### Calculated mean nearest-neighbour distance and density of crystals of space group P31m

For this screening we calculated the mean nearest-neighbour distance and density of 14 crystals of space group P31m using MACE-MPA-0+D3(BJ) as implemented in MACE, and the results are collected in the table. One column, the mean atomic mass, is simply worked out from the formula rather than calculated.

```
crystal	mean nearest-neighbour distance (Å)	density (g/cm³)	mean atomic mass (u)
Hf3Se5S	2.60	7.6	106.93
Ga3In9Te2Se9S	2.62	5.3	93.36
Al5InSb6	2.66	4.6	81.69
Ga9In3Te2SeS9	2.45	4.4	66.44
Al5InAs6	2.47	4.1	58.27
Ga6AsN5	2.00	6.0	46.94
Al3GaIn2N6	1.94	5.3	38.70
AlGa5N6	1.92	5.6	38.30
Al5InP6	2.37	2.9	36.30
GeSiC2	1.77	4.5	31.18
Al5InN6	1.90	4.1	27.81
Mg5ZnO6	1.97	3.3	23.57
B6P5N	1.83	3.0	19.48
AlB5N6	1.58	3.5	13.76
```

Sorting the table by mean atomic mass shows that the density mostly increases along with it, in the sense that a higher mean atomic mass tends to go with a higher density. Not every crystal fits, though. Ga9In3Te2SeS9 has a mean atomic mass of 66.44 u against 38.30 u for AlGa5N6, but its density, at 4.4 g/cm³, is lower than the 5.6 g/cm³ of AlGa5N6.

Ga9In3Te2SeS9 falls behind AlGa5N6 in density because its atoms take up more space, 24.9 Å³ per atom compared with 11.3 Å³. That more than makes up for their greater mass. Al5InSb6 does not follow the tendency either. Its mean atomic mass of 81.69 u is higher than the 46.94 u of Ga6AsN5, while its density of 4.6 g/cm³ is lower than that of Ga6AsN5, which is 6.0 g/cm³. Why is Al5InSb6 less dense than Ga6AsN5 when its atoms are heavier? Each atom takes up more room (29.8 Å³ against 13.0 Å³), and that outweighs the extra mass. Hf3Se5S stands out with the highest density in the table (7.6 g/cm³), and Al5InP6 has the lowest density (2.9 g/cm³).